# Crystals that contain lutetium: band gap and minimum optical phonon frequency

So far, 11 crystals that contain lutetium have been calculated with PBEsol in GPAW, and their band gap and minimum optical phonon frequency are listed in the table.

```
crystal,structure,band gap (eV),min. optical phonon at Γ (cm⁻¹)
LuMg3,Cu3Au type,0.000,152
LuPt3,Cu3Au type,0.000,121
LuYCuOs,F-43m,0.000,104
LuAlAu,half-Heusler,0.000,132
Lu2TlAg,Heusler,0.000,66
LuAlNiRe,F-43m,0.000,143
LuH2,fluorite,0.000,999
LuScAl2O6,P-6m2,2.582,-222
LuTaO4,Cmmm,2.662,-60
LuNbO4,I4_1/amd,3.964,74
Lu2Si2O7,Fd-3m,5.059,42
```

- The highest minimum optical phonon frequency in the table belongs to LuH2, at 999 cm⁻¹, and the lowest to LuScAl2O6, at −222 cm⁻¹.
- With some exceptions, the crystals whose band gap is larger show a lower minimum optical phonon frequency.
- The trend does not hold for LuNbO4 and LuScAl2O6. Although LuNbO4 has the larger band gap (3.964 eV against 2.582 eV), its minimum optical phonon frequency is higher: 74 cm⁻¹ against −222 cm⁻¹.
- For the rest of the table the mean minimum optical phonon frequency is 245 cm⁻¹, whereas the 4 crystals that contain oxygen average −42 cm⁻¹.

Where the phonon table shows a negative frequency, the frequency is in fact imaginary. This indicates that the structure is not stable in its present form.